# The substitution energy and change in volume per atom of zinc-doped crystals

Using VASP with PBE, the substitution energy and change in volume per atom were computed for 9 zinc-doped crystals. The table below summarises the results.

```
crystal     crystal structure                      defect  substitution energy (eV)  change in volume (%)
BN                zinc blende  Zn-doped, cell of 54 atoms                      7.28                  3.12
Li2ZrO3                  C2/c  Zn-doped, cell of 36 atoms                      4.02                 -0.04
Al2B3P5                   R3m  Zn-doped, cell of 30 atoms                      0.55                 -1.14
Ag4Br3Cl                Pm-3m  Zn-doped, cell of 32 atoms                      0.30                  1.37
ZrAl3                  I4/mmm  Zn-doped, cell of 32 atoms                      0.20                 -0.04
InTlCu2Se4                I-4  Zn-doped, cell of 32 atoms                     -0.60                  1.45
InBP2                     R3m  Zn-doped, cell of 28 atoms                     -0.99                 -3.25
Cu2AuAsS4               P-42m  Zn-doped, cell of 32 atoms                     -1.83                 -0.50
In2BAs2P                I-4m2  Zn-doped, cell of 30 atoms                     -2.40                  2.47
```

Of the crystals in the table, Zn-doped BN had the largest change in volume per atom, at 3.12 %, and Zn-doped InBP2 the smallest, at -3.25 %. No clear relation between the substitution energy and the change in volume per atom was apparent in this table.

The defects considered here were neutral. Their energies were calculated for atoms exchanged with the pure elements.